**Sheets that contain tellurium: electron affinity and effective hole mass**

I calculated the electron affinity and effective hole mass of 6 sheets that contain tellurium with LDA in CP2K 2026.2, and the results are in the table below. The crystal structures were relaxed beforehand with a different method, r2SCAN+D3(BJ).

| crystal | form | electron affinity (eV) | hole mass (mₑ) |
|---|---|---|---|
| GaTe | 2 layers | 3.84 | 0.454 |
| Mo2TeS3 | single layer | 4.07 | 2.150 |
| BiSb5Te9 | single layer | 4.58 | 0.523 |
| Bi3SbTe6 | single layer | 4.64 | 0.440 |
| GeBiTe3 | 3 layers | 4.71 | 0.534 |
| Bi2Te3 | 3 layers | 4.75 | 1.041 |

Mo2TeS3 has the largest effective hole mass in the table, 2.150 mₑ, and Bi3SbTe6 the smallest, 0.440 mₑ. I don't see a clear connection between the electron affinity and the effective hole mass in these results.